### Formation energy, density and volume per atom for crystals of space group Cc

The table holds calculated formation energy, density and volume per atom. It covers 11 crystals of space group Cc. The method is r2SCAN, and the program is VASP 6.6.1. Mean atomic masses were not calculated by the method. They are taken from the formula.

| crystal | formation energy (eV/atom) | density (g/cm³) | volume per atom (Å³) | mean atomic mass (u) |
|---|---|---|---|---|
| Ni3IrSi4 | -0.559 | 7.9 | 12.6 | 60.1 |
| YNbMn2O6 | -2.752 | 4.8 | 13.5 | 38.8 |
| SiO2 | -3.050 | 2.2 | 15.1 | 20.0 |
| GeO2 | -1.753 | 3.6 | 16.2 | 34.9 |
| Nb2AsP | -0.945 | 7.2 | 16.7 | 72.9 |
| SnO2 | -1.419 | 3.7 | 22.3 | 50.2 |
| GaInS3 | -0.768 | 3.8 | 24.6 | 56.1 |
| InAuSn3 | -0.028 | 8.8 | 25.2 | 133.6 |
| Al3Sb2As | -0.363 | 4.1 | 27.1 | 66.6 |
| InCdAgSe3 | -0.594 | 5.6 | 28.4 | 95.3 |
| GaIn2Sb3 | -0.221 | 5.6 | 33.0 | 110.8 |

A larger volume per atom tends to go with a higher mean atomic mass. Compare GeO2 with Ni3IrSi4. The volume per atom of GeO2, 16.2 Å³, is larger than the 12.6 Å³ of Ni3IrSi4. The mean atomic mass of GeO2, 34.9 u, is lower than the 60.1 u of Ni3IrSi4. This goes against the tendency. In SiO2 15.1 Å³, GeO2 16.2 Å³, SnO2 22.3 Å³, one element goes down its group of the periodic table. The volume per atom increases steadily along the series. The volume per atom ranges from 12.6 Å³ for Ni3IrSi4 to 33.0 Å³ for GaIn2Sb3. The 4 crystals that contain indium have a mean volume per atom of 27.8 Å³. The others have a mean of 17.6 Å³.